# Mean nearest-neighbour distance and minimum direct gap computed for a set of films that contain silicon

The mean nearest-neighbour distance and minimum direct gap of 13 films that contain silicon were computed at the PBEsol level with SIESTA 5.4.2. The table below collects the results.

```
crystal,crystal structure,film,mean nearest-neighbour distance (Å),minimum direct gap (eV)
Ba2Si(111),antifluorite,9.3 Å,3.4005,0.940
SrAl2Si2(11-20),P-3m1,4.2 Å,2.6029,0.860
SrCaAl4Si4(11-20),–,"8 Å, Sr at the surface",2.5911,0.688
CaAl2Si2(11-20),–,"8 Å, Ca at the surface",2.5855,0.880
Si4Br(111),–,"13 Å, H-capped, Br at the surface",2.3168,1.392
Si4Cl(111),–,"13 Å, H-capped, Cl at the surface",2.2528,1.439
Si4F(111),–,"13 Å, H-capped, F at the surface",2.0716,1.396
SiSnSO3(010),–,"9 Å, S at the surface",1.8464,1.180
SnSiO4(010),–,"9 Å, O at the surface",1.8013,1.772
SiSe2O6(010),P2_1/c,6.5 Å,1.8010,2.343
TiSiO4(100),Cmmm,12.6 Å,1.7858,1.184
SiO2(100),rutile,6.4 Å,1.7375,4.510
Si3N4(0001),P6_3/m,5.9 Å,1.6759,2.192
```

Crystals with a larger minimum direct gap mostly had a smaller mean nearest-neighbour distance. Si4Cl(111) was an exception when compared with TiSiO4(100). Its minimum direct gap was larger, 1.439 eV against 1.184 eV, and yet its mean nearest-neighbour distance was larger, 2.2528 Å against 1.7858 Å.

A further case was recorded for Ba2Si(111) and SrCaAl4Si4(11-20): although the minimum direct gap of Ba2Si(111) (0.940 eV) was larger than that of SrCaAl4Si4(11-20) (0.688 eV), the mean nearest-neighbour distance of Ba2Si(111) (3.4005 Å) was larger than that of SrCaAl4Si4(11-20) (2.5911 Å). Of all entries, the minimum direct gap of SiO2(100) was largest (4.510 eV), and that of SrCaAl4Si4(11-20) was smallest (0.688 eV). The mean minimum direct gap was 0.809 eV for the 3 crystals that contain aluminium, and 1.835 eV for the rest.